# A table of density of states near the Fermi level and density for crystals that contain zirconium

What follows is a table of 10 crystals that contain zirconium with their density of states near the Fermi level and density, each value calculated with LDA in VASP.

```
crystal      structure  DOS within 0.2 eV of the Fermi level (states/eV per atom)  density (g/cm³)
ZrAl3       Cu3Au type                                                       0.45             4.32
ZrTiNi2        Heusler                                                       1.29             7.54
ZrS             P4/nmm                                                       0.65             6.01
Zr2MoN3          P-3m1                                                       0.49             8.11
ZrTiNi2Si4          Pm                                                       0.33             5.81
Zr6FeTe2         P-62m                                                       0.84             7.89
ZrTi3Si4          Pmm2                                                       0.46             4.83
Zr2W              Cmmm                                                       1.29            10.70
ZrAlIr4          F-43m                                                       0.76            15.39
Zr6TiTe2         P-62m                                                       0.77             7.53
```

The density of states near the Fermi level follows the density fairly well, in the sense that crystals whose density is higher mostly have a higher density of states near the Fermi level too. An example that does not follow the pattern is ZrAlIr4, whose density of 15.39 g/cm³ exceeds the 7.54 g/cm³ of ZrTiNi2, while the density of states near the Fermi level of ZrAlIr4 (0.76 states/eV per atom) is lower than that of ZrTiNi2 (1.29 states/eV per atom). I also found Zr2MoN3 and Zr6TiTe2 running the other way. The density of Zr2MoN3 is higher than that of Zr6TiTe2, 8.11 g/cm³ versus 7.53 g/cm³, and yet the density of states near the Fermi level of Zr2MoN3 is lower, at 0.49 states/eV per atom versus 0.77 states/eV per atom. Although the density of ZrTiNi2 (7.54 g/cm³) is close to that of Zr6TiTe2 (7.53 g/cm³), the two crystals are quite far apart in density of states near the Fermi level, with 1.29 states/eV per atom against 0.77 states/eV per atom.